**Calculated mean nearest-neighbour distance and formation energy for crystals that contain hafnium**

Listed are 19 crystals that contain hafnium. For each, mean nearest-neighbour distance and formation energy were calculated with MACE-MPA-0, using MACE.

```
crystal      structure  mean nearest-neighbour distance (Å)  formation energy (eV/atom)
ZrHf3O8          I-42m                               2.0608                      -3.637
Hf3NbO8           C2/m                               2.0773                      -3.417
Hf2TiNbO8           P2                               2.0220                      -3.300
Hf2TiGeO8         Pmmm                               1.9810                      -3.042
ZrHfTiGeO8          P2                               1.9452                      -3.010
Sr2HfSnO6         I4/m                               2.1857                      -2.978
HfSi3O8           Pmmm                               1.8130                      -2.846
MgHfTiPbO6         R3m                               2.0129                      -2.745
ZrHf2Pb3O9          Cm                               2.1310                      -2.687
Mg2HfSnO6         I4/m                               2.0951                      -2.461
ZrHfN2            Fdd2                               2.2631                      -1.741
HfTi4V2N7          R3m                               2.1073                      -1.551
HfSi2N4             Cc                               1.7650                      -1.148
Hf3Ti2Nb2C7       Imm2                               2.2406                      -0.836
Hf2PbC        P6_3/mmc                               2.4948                      -0.683
Hf5NbC4          P-3m1                               2.2364                      -0.681
ZrHf3Al12         Amm2                               2.8139                      -0.408
HfPd5            F-43m                               2.7542                      -0.381
HfP2            P6/mmm                               2.5837                      -0.234
```

Mean nearest-neighbour distance and formation energy tend to rise together across the table. Hf3NbO8 and HfSi2N4 do not follow this tendency. The mean nearest-neighbour distance of Hf3NbO8 is larger (2.0773 Å vs. 1.7650 Å), yet its formation energy is lower than that of HfSi2N4 (-3.417 eV/atom vs. -1.148 eV/atom).

The largest value of mean nearest-neighbour distance belongs to ZrHf3Al12 (2.8139 Å), the smallest to HfSi2N4 (1.7650 Å). Similar mean nearest-neighbour distance does not imply similar formation energy: Hf3NbO8 has 2.0773 Å and -3.417 eV/atom, HfTi4V2N7 has 2.1073 Å and -1.551 eV/atom.